Calculated values of the work function and density of states near the Fermi level for 10 films with (100) faces are collected in the table. The calculations used LDA in PySCF 2.15.1. Structures were not relaxed with the method used here but earlier, with PBE.

\begin{tabular}{lrrrr}
\hline
crystal & crystal structure & film & work function (eV) & DOS within 0.2 eV of the Fermi level (states/eV per atom) \\
\hline
NbW2Si6(100) & C2/m & 11.9 Å & 5.04 & 0.332 \\
Al3Ag(100) & – & 10 Å, Al at the surface & 4.28 & 0.339 \\
LaGeSn(100) & I-4m2 & 8.7 Å & 3.31 & 0.373 \\
PdPtSi2(100) & Pmn2\_1 & 7.1 Å & 4.99 & 0.390 \\
Al5Bi2Sb3(100) & – & 14 Å, Bi at the surface & 4.36 & 0.441 \\
AlSb(100) & I-4m2 & 8.2 Å & 4.65 & 0.473 \\
SnSb(100) & P4/mmm & 15.5 Å & 4.40 & 0.522 \\
Sn(100) & I4\_1/amd & 8.9 Å & 4.49 & 0.588 \\
WSi2(100) & I4/mmm & 6.5 Å & 5.25 & 0.682 \\
W2Mo3(100) & C2/m & 12.9 Å & 4.56 & 0.741 \\
\hline
\end{tabular}

W2Mo3(100) has the highest density of states near the Fermi level in the table, 0.741 states/eV per atom, and NbW2Si6(100) the lowest, 0.332 states/eV per atom. No clear connection between work function and density of states near the Fermi level appears among the crystals listed. Averaged over the 3 crystals that contain tungsten, the density of states near the Fermi level is 0.585 states/eV per atom, compared with 0.447 states/eV per atom for the rest.